**Crystals that contain lead compared by effective electron mass and band gap**

For this comparison I took 10 crystals that contain lead and calculated their effective electron mass and band gap with LDA (VWN), using FLEUR MaX-R8.1. Before these calculations, I had relaxed the crystal structures with PBE. No calculation lies behind the mean atomic mass. The formula fixes it.

| crystal | mean atomic mass (u) | electron mass (mₑ) | band gap (eV) |
|---|---|---|---|
| CsPbBr3 (cubic perovskite) | 116.0 | 0.21 | 1.6 |
| PbBrCl (Cmmm) | 107.5 | 0.32 | 2.5 |
| PbCl2 (rutile) | 92.7 | 0.60 | 2.9 |
| Cs2HgPbF6 (P4/mmm) | 78.8 | 0.50 | 0.4 |
| Zn5PbS6 (P3m1) | 60.5 | 0.92 | 0.6 |
| FePb2H6 (Fm-3m) | 52.9 | 0.60 | 0.7 |
| Sr3PbF8 (Pm-3m) | 51.8 | 1.04 | 5.0 |
| Ca4SnPbO8 (P2/m) | 43.9 | 0.41 | 1.8 |
| Ca3PbF8 (Pm-3m) | 40.0 | 1.07 | 4.9 |
| Mg3PbF8 (Pm-3m) | 36.0 | 0.77 | 4.0 |

As a rule of thumb, the effective electron mass and the mean atomic mass pull in opposite directions here: where the effective electron mass is larger, the mean atomic mass tends to be lower. The tendency does not hold for Zn5PbS6 compared with Ca4SnPbO8. Although the effective electron mass of Zn5PbS6 is larger (0.92 mₑ against 0.41 mₑ), its mean atomic mass, 60.5 u, is higher than the 43.9 u of Ca4SnPbO8. Likewise, Sr3PbF8 has a larger effective electron mass than Mg3PbF8 (1.04 mₑ and 0.77 mₑ), while the mean atomic mass of Sr3PbF8, 51.8 u, is higher than the 36.0 u of Mg3PbF8. The effective electron masses range from 0.21 mₑ for CsPbBr3 up to 1.07 mₑ for Ca3PbF8.